What follows are the calculated distance to the site's neighbours and change in volume per atom of 15 point defects in crystals that contain molybdenum. The method was PET-MAD-S 1.6+D3(BJ), and the program was UPET.

```
crystal,crystal structure,defect,mean distance to neighbours (Å),change in volume (%)
WMoS4,P-6m2,"Bi-doped, cell of 24 atoms",2.6295,5.37
WMoTeS3,P3m1,"Se-doped, cell of 24 atoms",2.5325,1.13
Mo4Se7S,P3m1,"Te-doped, cell of 36 atoms",2.7023,0.99
MoS2,P6_3/mmc,"Br-doped, cell of 24 atoms",2.5947,0.67
Mo4Te3Se2S3,Cm,8.33% I,2.7870,0.23
Mo4Se5S3,P3m1,"P-doped, cell of 36 atoms",2.4256,0.14
MoTeSe,P-6m2,"Sb-doped, cell of 24 atoms",2.7708,-0.05
Mo4Se3S5,P3m1,"As-doped, cell of 36 atoms",2.5429,-0.18
WMoP2Cl2,P3m1,"O-doped, cell of 24 atoms",2.0541,-0.19
Mo4Te3Se5,P3m1,"As-doped, cell of 36 atoms",2.5272,-0.33
MoSe2,R3m,"S-doped, cell of 36 atoms",2.4128,-0.46
Mo2TeS3,P-6m2,"As-doped, cell of 36 atoms",2.5133,-0.65
WMoSe3S,Pmn2_1,8.33% P,2.4245,-1.05
MoTeS,P-3m1,"Se-doped, cell of 24 atoms",2.5112,-1.34
WMoTe2Se2,Imm2,25% P,2.4176,-2.45
```

Crystals with a larger distance to the site's neighbours tend to have a larger change in volume per atom as well. The tendency does not hold for Sb-doped MoTeSe and Se-doped WMoTeS3. Of the two, Sb-doped MoTeSe has the larger distance to the site's neighbours, at 2.7708 Å compared with 2.5325 Å. But its change in volume per atom of -0.05 % is smaller than the 1.13 % of Se-doped WMoTeS3. A similar case involves Se-doped MoTeS and O-doped WMoP2Cl2. Here Se-doped MoTeS has the larger distance to the site's neighbours of the two, 2.5112 Å compared with 2.0541 Å. But its change in volume per atom, -1.34 %, is smaller than the -0.19 % found for O-doped WMoP2Cl2.